The following table gathers calculated maximum atomic spin moment and gap between filled and empty levels for 8 point defects in crystals that contain oxygen. The calculations were performed in the unnamed plane-wave code at the r2SCAN+D3(BJ)-ATM level. The calculations start from structures that had been relaxed with PBE.

```
crystal	crystal structure	defect	max. spin moment of an atom (μB)	gap between filled and empty levels (eV)
TiO2	P3_121	Ti vacancy, cell of 26 atoms	0.34	0.606
Al2O3	C2/m	F interstitial, cell of 31 atoms	0.27	0.000
AlGaCu2O4	P-3m1	Cu vacancy, cell of 31 atoms	0.16	0.000
Li2PdO2	Immm	10% N	0.44	0.934
SiO2	P3_221	Si vacancy, cell of 26 atoms	0.77	1.067
MgZn2CdO4	Amm2	25% Ag	0.30	0.245
Be2Al3GaO8	Pm	Cd-doped, cell of 42 atoms	0.57	0.253
YTaO4	P2_1	H-doped, cell of 24 atoms	0.20	0.000
```

Those crystals that contain aluminium, 3 in number, average 0.084 eV in gap between filled and empty levels, whereas the rest average 0.570 eV. The gap between filled and empty levels and the maximum atomic spin moment broadly rise together: where the one is larger, the other is usually larger as well. The tendency does not hold for the Ti vacancy in TiO2 and Cd-doped Be2Al3GaO8. Although the gap between filled and empty levels of the Ti vacancy in TiO2 is larger (0.606 eV as against 0.253 eV), its maximum atomic spin moment of 0.34 μB is smaller than the 0.57 μB of Cd-doped Be2Al3GaO8.